The table lists mean nearest-neighbour distance and surface energy for 12 films that contain lutetium. All values were calculated with PET-MAD-S 1.6 in UPET 0.3.1.

| crystal | crystal structure | film | mean nearest-neighbour distance (Å) | surface energy (J/m²) |
|---|---|---|---|---|
| Li2LuBiS4(010) | C2/m | 9.6 Å | 2.53 | 0.8 |
| Lu4S5O(100) | C2 | 9.8 Å | 2.38 | 0.7 |
| LuInCu2(110) | Heusler | 9.3 Å | 2.77 | 1.4 |
| LuNi2B2C(100) | I4/mmm | 3.4 Å | 1.79 | 2.3 |
| LuTaO4(010) | Pc | 15.1 Å | 1.97 | 1.1 |
| LuF3(11-20) | P-3m1 | 3.9 Å | 2.13 | 0.3 |
| LuVO4(001) | I4_1/a | 8.2 Å | 1.80 | 0.8 |
| LuScP2(110) | P4/mmm | 8.2 Å | 2.66 | 0.9 |
| Lu2Se3(010) | Immm | 8.3 Å | 2.73 | 0.5 |
| LuAu(110) | CsCl type | 5.0 Å | 2.86 | 1.3 |
| KLuF4(11-20) | R-3m | 7.8 Å | 2.21 | 0.5 |
| LuPd3(111) | Cu3Au type | 4.6 Å | 2.77 | 1.5 |

Across these crystals, surface energy does not follow mean nearest-neighbour distance in any clear way. The mean nearest-neighbour distance ranges from 1.79 Å for LuNi2B2C(100) to 2.86 Å for LuAu(110).